Below are 8 point defects in crystals that contain platinum with their distance to the site's neighbours, change in volume per atom and density of states near the Fermi level. Each value was computed in VASP at the BEEF-vdW level.

\begin{tabular}{lrrrrr}
\hline
crystal & crystal structure & defect & mean distance to neighbours (Å) & change in volume (\%) & DOS within 0.4 eV of the Fermi level (states/eV per atom) \\
\hline
Al3Pt2 & P-3m1 & Ga-doped, cell of 45 atoms & 2.627 & 0.2 & 0.2 \\
PtSi & Pnma & 12.5\% Cu & 2.644 & -1.3 & 0.3 \\
CoPtO2 & R-3m & 25\% Ag & 2.140 & 1.9 & 0.3 \\
Pt2Sn3 & P6\_3/mmc & 16.7\% Ga & 3.027 & -3.6 & 0.4 \\
Al2Pt & antifluorite & Hg-doped, cell of 24 atoms & 2.734 & 2.3 & 0.4 \\
PtSn2 & fluorite & Ni-doped, cell of 24 atoms & 2.783 & -1.3 & 0.4 \\
AuPt & R-3m & Ni-doped, cell of 32 atoms & 2.854 & -0.7 & 0.8 \\
CuPt7 & Fm-3m & Au-doped, cell of 32 atoms & 2.824 & 0.6 & 1.2 \\
\hline
\end{tabular}

In most cases, where the density of states near the Fermi level is higher, the distance to the site's neighbours is larger. Not all pairs follow the trend. Au-doped CuPt7 has a higher density of states near the Fermi level than Pt2Sn3 with 16.7% Ga (1.2 states/eV per atom vs. 0.4 states/eV per atom). Its distance to the site's neighbours is smaller, though: 2.824 Å vs. 3.027 Å.